Table of density and Poisson's ratio for crystals that contain calcium

Each row is one of 12 crystals that contain calcium. The columns hold density and Poisson's ratio. The values come from PET-MAD-S 1.6 calculations run in UPET.

| crystal | structure | density (g/cm³) | Poisson's ratio |
|---|---|---|---|
| CaBeS4 | P2_1/c | 2.629 | 0.327 |
| CaAs2C | R-3m | 2.860 | 0.426 |
| Ca2As | I4/mmm | 3.172 | 0.203 |
| Ca4Te3Se | Pm-3m | 4.161 | 0.224 |
| Ca3LaSn2 | P-3m1 | 4.496 | 0.246 |
| SrCaCu2P2 | P-3m1 | 4.503 | 0.214 |
| CaGe6N8 | Imm2 | 4.750 | 0.226 |
| CaCuAs | P4/nmm | 5.092 | 0.242 |
| CaAg2S2 | P-3m1 | 5.095 | 0.342 |
| Ca3Ag3AsP2 | P-62m | 5.255 | 0.248 |
| Ca3Hf3Si2C2 | P-4m2 | 6.346 | 0.215 |
| BaCa7Pb16 | Pm | 8.156 | 0.379 |

The Poisson's ratio ranges from 0.203 for Ca2As to 0.426 for CaAs2C. The Poisson's ratio does not follow the density in any clear way here. CaCuAs and CaAg2S2 share almost the same density: 5.092 g/cm³ against 5.095 g/cm³. Their Poisson's ratio differs clearly: 0.242 against 0.342.